Table of density, band gap and lattice parameter b for crystals of space group Pnma that contain selenium

Each row is one of 10 crystals of space group Pnma that contain selenium. The columns give the density, band gap and lattice parameter b. These are calculated values, obtained with LDA in CP2K 2026.2.

```
crystal  density (g/cm³)  band gap (eV)  b (Å)
FeSe                 8.5          0.000   3.48
TiSe                 6.4          0.000   3.40
CuPSe                5.1          0.000   3.72
SbAsSe3              5.9          0.214   3.82
As2Se3               5.6          0.453   3.71
GaSbSe3              5.5          0.556   3.93
In2Se3               5.4          0.656   3.90
BiSbSe3              7.1          0.783   4.03
Bi2Se3               8.0          0.808   4.09
ScSbSe3              5.9          0.899   3.93
```

Bi2Se3 has the largest lattice parameter b in the table, 4.09 Å. TiSe has the smallest lattice parameter b, 3.40 Å. As a rule of thumb, a larger band gap comes with a larger lattice parameter b in this table. Some crystals do not follow it.

One exception is ScSbSe3. It has a larger band gap than BiSbSe3 (0.899 eV against 0.783 eV), but its lattice parameter b is smaller (3.93 Å against 4.03 Å). Of the crystals listed, 4 contain antimony. On average their lattice parameter b is 3.93 Å. The other crystals average 3.72 Å.